This brief covers 9 crystals that contain phosphorus. The mean nearest-neighbour distance, formation energy and density in the table come from my PBEsol calculations in GPAW. The column for mean atomic mass is derived from each formula, not computed.

| crystal | mean nearest-neighbour distance (Å) | formation energy (eV/atom) | density (g/cm³) | mean atomic mass (u) |
|---|---|---|---|---|
| Na3P (P6_3/mmc) | 2.8685 | −0.338 | 1.80 | 25 |
| FePO3 (R3m) | 1.7166 | −1.350 | 3.54 | 27 |
| TlP (CsCl type) | 3.0207 | 0.518 | 9.21 | 118 |
| TaNbP2 (C2) | 2.5133 | −1.076 | 8.98 | 84 |
| Y4MgP4O (P-43m) | 2.2927 | −1.486 | 4.13 | 52 |
| In2AsP (Pm) | 2.5694 | −0.207 | 5.23 | 84 |
| CdSnP2 (P-4m2) | 2.5280 | −0.079 | 4.88 | 73 |
| K3Cu3P2 (R-3m) | 2.6571 | −0.314 | 3.41 | 46 |
| TiP (WC type) | 2.5004 | −1.068 | 4.27 | 39 |

The density is highest for TlP and lowest for Na3P, at 9.21 g/cm³ and 1.80 g/cm³ respectively. Where the density is higher, the mean atomic mass is usually higher too. I note an exception in FePO3 and K3Cu3P2. The density is 3.54 g/cm³ for FePO3 and 3.41 g/cm³ for K3Cu3P2, and the mean atomic mass is 27 u and 46 u, so the mean atomic mass of FePO3 is lower. The volume per atom explains the result. For K3Cu3P2 it is 22.5 Å³, for FePO3 12.7 Å³, and this larger volume outweighs the heavier atoms of K3Cu3P2, making K3Cu3P2 the less dense of the two.